Computed maximum gap near the Fermi level and distance to the site's neighbours for a set of point defects in crystals that contain gallium

For 18 point defects in crystals that contain gallium, we report the maximum gap near the Fermi level and distance to the site's neighbours as obtained from calculations with r2SCAN, run in VASP 6.6.1.

```
crystal       crystal structure                                             defect  max. gap near the Fermi level (eV)  mean distance to neighbours (Å)
Al6GaN7                     R3m                                           4.17% Si                               3.048                             1.79
AlGaIn2O6                 P-6m2                                            5.56% F                               2.281                             2.08
LiGaSe2                   I-42d                         Zn-doped, cell of 32 atoms                               2.231                             2.48
GaSe                          –                   I-doped, sheet, cell of 36 atoms                               2.194                             2.81
GaN                    wurtzite                         Ca-doped, cell of 36 atoms                               2.100                             2.24
LiGaTe2                   I-42d                         Al-doped, cell of 40 atoms                               2.062                             2.63
ScAlGa2In2N6                 Cm                         Se-doped, cell of 36 atoms                               1.487                             2.54
GaAlN2                     P3m1                         Mn-doped, cell of 48 atoms                               1.375                             1.97
AlGa3P4                   P-42m  16.7% Si, +2.4% biaxial strain in the (001) plane                               1.255                             2.33
Ga2TeS2                  I4_1md                         Pb-doped, cell of 30 atoms                               1.190                             2.80
AlGa2As3                 P6_3mc                         In-doped, cell of 36 atoms                               1.122                             2.60
AlGaCu2O4                 P-3m1                         Sn-doped, cell of 32 atoms                               0.978                             2.07
Li3AlGa2O6                 C2/m                         Ni-doped, cell of 48 atoms                               0.952                             2.19
AlGa4Sb5                     Cm                          P-doped, cell of 30 atoms                               0.689                             2.43
GaInN2                     P3m1                         Sn-doped, cell of 36 atoms                               0.620                             2.07
Al2GaIn2Sb5                  Cm                                             25% Hg                               0.518                             2.80
Ga4SbAsP2                  Amm2                         Ge-doped, cell of 32 atoms                               0.491                             2.45
Ga4CdSb4Se                  R3m                         Bi-doped, cell of 40 atoms                               0.285                             2.76
```

The distance to the site's neighbours is largest for I-doped GaSe, with 2.81 Å, and smallest for Al6GaN7 with 4.17% Si, with 1.79 Å. No clear trend connects the distance to the site's neighbours with the maximum gap near the Fermi level here. A close match in distance to the site's neighbours does not imply a close match in maximum gap near the Fermi level, as the comparison of AlGaIn2O6 with 5.56% F and Sn-doped AlGaCu2O4 shows: their distances to the site's neighbours are 2.08 Å and 2.07 Å, their maximum gaps near the Fermi level 2.281 eV and 0.978 eV.